# Table of defect formation energy, outward shift of the neighbours and density of states near the Fermi level across point defects in crystals that contain gallium

This memo covers 10 point defects in crystals that contain gallium. Their defect formation energy, outward shift of the neighbours and density of states near the Fermi level come from PBEsol calculations run in the unnamed code and are given in the table that follows.

```
crystal      crystal structure                                                             defect  defect formation energy (eV)  mean outward shift of neighbours (Å)  DOS within 0.4 eV of the Fermi level (states/eV per atom)
Mn2GaCo4Si                R-3m                                Mn-on-Si antisite, cell of 32 atoms                          2.15                                 0.019                                                       0.50
V5Ga2C3                   R-3m                          V vacancy (site 3 of 3), cell of 39 atoms                          3.23                                -0.028                                                       0.47
GaBSb2                     R3m                Sb vacancy (next to 1 B and 3 Ga), cell of 27 atoms                          0.97                                -0.429                                                       0.18
Hf3Ti2Ga3             P6_3/mcm                                Ga-on-Hf antisite, cell of 32 atoms                          0.78                                 0.009                                                       0.83
Y2AlGaNi8                 Cmmm                                 Al-on-Y antisite, cell of 36 atoms                          1.74                                -0.058                                                       0.69
SrGa2Au2                P4/nmm                         Ga vacancy (5-fold site), cell of 29 atoms                          1.33                                -0.114                                                       0.45
Ga3InSb2As2               Pmm2               Sb vacancy (next to 2 Ga and 2 In), cell of 31 atoms                          1.75                                -0.304                                                       0.13
SrGa2NiPt               P4/nmm                                       Ni vacancy, cell of 29 atoms                          0.53                                -0.106                                                       0.50
LaMgGa                   P-62m               Ga vacancy (next to 6 La and 3 Mg), cell of 26 atoms                          2.31                                 0.025                                                       0.66
Ti6Al5Ga                  C2/m  Al-on-Ti antisite (next to 6 Al, 2 Ga and 4 Ti), cell of 36 atoms                          0.24                                -0.009                                                       0.80
```

The table shows a positive tendency between outward shift of the neighbours and density of states near the Fermi level. A larger outward shift of the neighbours mostly comes with a higher density of states near the Fermi level. A counterexample: the Mn-on-Si antisite in Mn2GaCo4Si (outward shift of the neighbours 0.019 Å, density of states near the Fermi level 0.50 states/eV per atom) and the Al-on-Y antisite in Y2AlGaNi8 (outward shift of the neighbours -0.058 Å, density of states near the Fermi level 0.69 states/eV per atom). The outward shift of the neighbours of the Mn-on-Si antisite in Mn2GaCo4Si is larger, yet its density of states near the Fermi level is lower. The largest outward shift of the neighbours in the table belongs to the Ga vacancy in LaMgGa, and the smallest outward shift of the neighbours belongs to the Sb vacancy in GaBSb2. Each defect is taken as neutral, and its energy is given for exchange of atoms with the pure elements.